What follows is a table of 12 tellurium-doped crystals that contain selenium. The substitution energy, distance to the site's neighbours, change in volume per atom and gap between filled and empty levels in it were calculated at the r2SCAN level with the unnamed plane-wave code.

| crystal | crystal structure | defect | substitution energy (eV) | mean distance to neighbours (Å) | change in volume (%) | gap between filled and empty levels (eV) |
|---|---|---|---|---|---|---|
| CdSe | rock salt | Te-doped, cell of 54 atoms | 0.713 | 2.95 | 0.865 | 0.00 |
| InCuSe2 | I-42d | Te-doped, cell of 32 atoms | 2.998 | 2.88 | 1.107 | 0.00 |
| In3AgP2Se2 | P-4m2 | Te-doped, cell of 32 atoms | 0.847 | 2.88 | 3.145 | 0.00 |
| GaCuSe2 | I-42d | Te-doped, cell of 32 atoms | 3.338 | 2.84 | 2.382 | 0.00 |
| Cd3SeS2 | Imm2 | Te-doped, cell of 30 atoms | 0.683 | 2.79 | 2.220 | 1.26 |
| Ag2HgSnSe2S2 | C2 | Te-doped, cell of 32 atoms | 0.311 | 2.79 | 1.070 | 0.08 |
| CdHg2Se2S | Cmc2_1 | Te-doped, cell of 36 atoms | 0.456 | 2.79 | 1.862 | 0.04 |
| Mo3Se4 | R-3 | Te-doped, cell of 28 atoms | 0.542 | 2.74 | 0.576 | 0.03 |
| Rb5CuSe3 | P-62m | Te-doped, cell of 27 atoms | 0.234 | 2.67 | 2.055 | 0.65 |
| Zn2SeS | P-4m2 | Te-doped, cell of 32 atoms | 1.061 | 2.59 | 2.440 | 2.04 |
| GeSe2 | I-42d | Te-doped, cell of 48 atoms | 0.486 | 2.57 | 0.946 | 1.83 |
| Zn5HgSeS5 | P3m1 | Te-doped, cell of 48 atoms | 1.207 | 2.56 | 1.717 | 1.41 |

Looking down the columns, crystals with a larger distance to the site's neighbours usually show a smaller gap between filled and empty levels. Compare Te-doped Cd3SeS2 with Te-doped Mo3Se4. Although Te-doped Cd3SeS2 has the larger distance to the site's neighbours, 2.79 Å against 2.74 Å, its gap between filled and empty levels of 1.26 eV is larger than that of Te-doped Mo3Se4, 0.03 eV.

The defect energies are for neutral defects, with atoms taken from or given to the pure elements.